Calculated volume per atom and density for crystals that contain tantalum

Listed below are 16 crystals that contain tantalum together with their volume per atom and density, each obtained from a PBE calculation in VASP. With PBE, calculated volumes are generally slightly too large, and densities correspondingly slightly too low.

| crystal | structure | volume per atom (Å³) | density (g/cm³) |
|---|---|---|---|
| HfTaVC3 | P3m1 | 10.91 | 11.3 |
| Ta2Pb4O9 | P-3m1 | 16.33 | 9.0 |
| TaW2CN2 | Amm2 | 10.62 | 15.3 |
| TaVS5 | C2/m | 28.18 | 3.3 |
| Sr2HfTaO6 | P4/mcc | 13.65 | 7.7 |
| TaVO5 | Pm | 12.92 | 5.7 |
| HfTiTaNbO8 | Cmm2 | 11.99 | 7.2 |
| Ta2Nb3N5 | R-3m | 10.81 | 10.9 |
| Ta2V2CN3 | P3m1 | 9.88 | 10.9 |
| TaNb4CN4 | Amm2 | 11.04 | 9.3 |
| Ta3RuO8 | Cmmm | 11.78 | 9.1 |
| Ta3NbO8 | P2/m | 12.02 | 8.8 |
| ZrTaC2 | P4/mmm | 12.03 | 10.2 |
| LiTaS2 | P6_3/mmc | 18.83 | 5.6 |
| LaTaSiGeO8 | I-4m2 | 12.69 | 6.0 |
| NdTaZnPbO6 | F-43m | 13.12 | 8.8 |

In terms of density, TaW2CN2 (15.3 g/cm³) and TaVS5 (3.3 g/cm³) mark the two ends of the range. Crystals with a higher density tend, on the whole, to have a smaller volume per atom.

One departure from the trend involves Ta2Pb4O9 and HfTiTaNbO8. The density is 9.0 g/cm³ for Ta2Pb4O9 and 7.2 g/cm³ for HfTiTaNbO8, whereas the volume per atom is 16.33 Å³ and 11.99 Å³ respectively, so the volume per atom of Ta2Pb4O9 is larger despite its higher density. Ta2Pb4O9 takes up more volume per atom than HfTiTaNbO8, yet its atoms weigh 89.0 u on average against 52.4 u. This heavier mean mass accounts for its greater density. In the same way, although the density of Sr2HfTaO6 (7.7 g/cm³) is higher than that of TaVO5 (5.7 g/cm³), the volume per atom of Sr2HfTaO6 (13.65 Å³) is larger than that of TaVO5 (12.92 Å³). Mean atomic mass decides the comparison here. At 63.1 u for Sr2HfTaO6 and 44.6 u for TaVO5, it more than offsets the larger volume per atom of Sr2HfTaO6, which is why Sr2HfTaO6 is denser. Splitting the table, the 5 entries that contain carbon average 11.4 g/cm³ in density, compared with 7.5 g/cm³ for the others.